The table lists formation energy, mean nearest-neighbour distance, density and band gap for 10 crystals that contain indium, calculated with PBE+D3(BJ) in the unnamed plane-wave code.

```
crystal,structure,formation energy (eV/atom),mean nearest-neighbour distance (Å),density (g/cm³),band gap (eV)
ScInS3,P3m1,-1.18,2.4619,3.55,1.54
Ga9In3Te2SeS9,P31m,-0.57,2.4459,4.51,0.84
GaInSeS,P-6m2,-0.55,2.5091,4.85,0.59
GaInSeS,R3m,-0.57,2.5061,4.86,0.73
GaIn2Te2S2,Pm,-0.35,2.5844,5.19,0.00
In2TeS,P3m1,-0.39,2.6996,5.29,0.22
GaIn3Se4,Pm,-0.49,2.5856,5.41,0.31
In2CdSnO4,P-3m1,-0.97,2.1044,6.33,0.00
InSb3Te6,R3m,-0.16,3.0091,6.65,0.00
InSbTe3,C2/m,-0.12,2.8937,6.73,0.00
```

There is a general tendency for a higher density to go with a smaller band gap. A departure from this pattern is seen for GaIn3Se4 and GaIn2Te2S2. Their densities are 5.41 g/cm³ and 5.19 g/cm³, so GaIn3Se4 has the higher density, but the band gaps are 0.31 eV and 0.00 eV, so the band gap of GaIn3Se4 is larger. Separating the table into crystals that contain sulfur and those that do not gives mean band gaps of 0.65 eV for the 6 in the first group and 0.08 eV for the rest.